I run r2SCAN+rVV10 calculations in the unnamed plane-wave code for 17 crystals that contain arsenic, and the table shows the resulting density, mean nearest-neighbour distance and band gap.

| crystal | density (g/cm³) | mean nearest-neighbour distance (Å) | band gap (eV) |
|---|---|---|---|
| MoAs (Pnma) | 8.798 | 2.5343 | 0.0 |
| BiAsTe2 (P3m1) | 7.332 | 2.9432 | 0.0 |
| Nb3AsP2 (C2) | 7.018 | 2.5405 | 0.0 |
| PbAs2Te2Se2 (R-3m) | 6.706 | 2.8541 | 0.5 |
| SbAs5Te7Se2 (P3m1) | 6.196 | 2.8405 | 0.1 |
| Ga3Sb2As3N4 (P3m1) | 5.924 | 2.1650 | 0.0 |
| CuGeAsTe (R3m) | 5.808 | 2.4269 | 0.0 |
| GaInSbAs (R3m) | 5.596 | 2.5431 | 0.2 |
| GaInSbAs (Cm) | 5.583 | 2.5587 | 0.0 |
| Ga6As5N (P31m) | 5.538 | 2.2342 | 0.2 |
| Ga4As3P (Amm2) | 5.075 | 2.4015 | 1.3 |
| V3Ga3As8 (P-6) | 4.907 | 2.3966 | 0.0 |
| Co2As2O7 (C2/m) | 4.866 | 1.7559 | 1.4 |
| AlGa3As2P2 (R3m) | 4.356 | 2.3809 | 1.5 |
| In2B4AsN5 (Cm) | 4.003 | 1.6150 | 0.0 |
| Ga2B4AsN5 (Cm) | 3.555 | 1.5646 | 0.0 |
| Al2B2AsN3 (Pmm2) | 2.879 | 1.6850 | 1.3 |

- The mean nearest-neighbour distance ranges from 1.5646 Å for Ga2B4AsN5 up to 2.9432 Å for BiAsTe2.
- Crystals with a higher density mostly have a larger mean nearest-neighbour distance as well, though not without exception.
- Compare MoAs with SbAs5Te7Se2. The density is 8.798 g/cm³ for MoAs and 6.196 g/cm³ for SbAs5Te7Se2. The mean nearest-neighbour distance is 2.5343 Å and 2.8405 Å. So MoAs has the higher density and yet the smaller mean nearest-neighbour distance.
- Ga3Sb2As3N4 and Ga4As3P break the trend too: Ga3Sb2As3N4 has the higher density (5.924 g/cm³ against 5.075 g/cm³), yet its mean nearest-neighbour distance of 2.1650 Å is smaller than the 2.4015 Å of Ga4As3P.
- Compare V3Ga3As8 and Co2As2O7. Their density is nearly equal, 4.907 g/cm³ against 4.866 g/cm³, yet the mean nearest-neighbour distance is 2.3966 Å for the one and 1.7559 Å for the other.